The table below holds 13 crystals that contain hafnium. Its columns give the formation energies. The values come from calculations with PBE in Quantum ESPRESSO 7.5. The column for mean atomic mass comes from the chemical formula alone.

<table>
<tr><th>crystal</th><th>mean atomic mass (u)</th><th>formation energy (eV/atom)</th></tr>
<tr><td>Zr3HfO8 (Pmmm)</td><td>48.3</td><td>−3.383</td></tr>
<tr><td>HfTiO4 (Cmmm)</td><td>48.4</td><td>−3.211</td></tr>
<tr><td>HfTi2Nb2N5 (R3m)</td><td>53.0</td><td>−1.430</td></tr>
<tr><td>Sr4ZrHfO8 (P2/m)</td><td>53.4</td><td>−3.137</td></tr>
<tr><td>Sr2ZrHfO6 (P4/m)</td><td>54.1</td><td>−3.327</td></tr>
<tr><td>HfSn3O8 (P2)</td><td>55.2</td><td>−2.020</td></tr>
<tr><td>HfCd2GeO6 (R3)</td><td>57.2</td><td>−1.928</td></tr>
<tr><td>Sr2HfPbO6 (P4/m)</td><td>65.7</td><td>−2.512</td></tr>
<tr><td>Hf2InAgO6 (P4/mmm)</td><td>67.6</td><td>−2.129</td></tr>
<tr><td>Hf4CS2N (P312)</td><td>100.5</td><td>−1.433</td></tr>
<tr><td>HfCo (CsCl type)</td><td>118.7</td><td>−0.364</td></tr>
<tr><td>Hf2TeN (Pmm2)</td><td>124.6</td><td>−0.671</td></tr>
<tr><td>Hf6W6Bi3Sb (R3)</td><td>182.7</td><td>0.296</td></tr>
</table>

The highest formation energy in the table is that of Hf6W6Bi3Sb. The lowest is that of Zr3HfO8. The formation energy and the mean atomic mass tend to go together. A higher formation energy mostly comes with a higher mean atomic mass. Compare HfTi2Nb2N5 with Sr2HfPbO6. The formation energy of HfTi2Nb2N5 is higher, −1.430 eV/atom against −2.512 eV/atom. But the mean atomic mass of HfTi2Nb2N5 is lower, 53.0 u against 65.7 u. Among the crystals that contain oxygen, 8 in all, the mean formation energy is −2.706 eV/atom. Among the remaining ones it is −0.720 eV/atom.